## Outward shift of the neighbours, maximum shift of a host atom and gap between filled and empty levels for a set of point defects in crystals that contain germanium

I calculated the outward shift of the neighbours, maximum shift of a host atom and gap between filled and empty levels of 9 point defects in crystals that contain germanium with r2SCAN in VASP, and the results are in the table below.

\begin{tabular}{lrrrrr}
\hline
crystal & crystal structure & defect & mean outward shift of neighbours (Å) & max. shift of a host atom (Å) & gap between filled and empty levels (eV) \\
\hline
Hf2NiPtGe2 & P-4m2 & Ni-on-Pt antisite, cell of 24 atoms & -0.07 & 0.076 & 0.35 \\
Si11Ge & Cm & Si vacancy (site 1 of 11), cell of 35 atoms & -0.08 & 0.111 & 0.00 \\
Ru4Si3Ge & R3 & Si vacancy, cell of 31 atoms & -0.04 & 0.126 & 0.00 \\
SiGe & zinc blende & Ge vacancy, cell of 53 atoms & -0.17 & 0.167 & 0.00 \\
SiGe3 & C2/m & Ge vacancy (site 2 of 6), cell of 31 atoms & -0.17 & 0.296 & 0.00 \\
Ge5C3 & P-43m & C vacancy, cell of 31 atoms & 0.04 & 0.395 & 0.19 \\
Si2GeSnO8 & Immm & O vacancy (next to 2 Si), cell of 35 atoms & 0.16 & 0.816 & 2.90 \\
Mg2SiGeO6 & Cm & Mg vacancy (6-fold site), cell of 29 atoms & 0.19 & 1.450 & 1.19 \\
SiGe2 & Pmn2\_1 & Ge vacancy (next to 4 Si), cell of 23 atoms & -0.61 & 2.174 & 0.00 \\
\hline
\end{tabular}

The Mg vacancy in Mg2SiGeO6 has the largest outward shift of the neighbours in the table, 0.19 Å, and the Ge vacancy in SiGe2 the smallest, −0.61 Å. Crystals with a larger outward shift of the neighbours mostly have a larger gap between filled and empty levels as well. This does not hold for the Si vacancy in Ru4Si3Ge and the Ni-on-Pt antisite in Hf2NiPtGe2. Although the Si vacancy in Ru4Si3Ge has a larger outward shift of the neighbours, −0.04 Å against −0.07 Å, its gap between filled and empty levels of 0.00 eV is smaller than the 0.35 eV of the Ni-on-Pt antisite in Hf2NiPtGe2.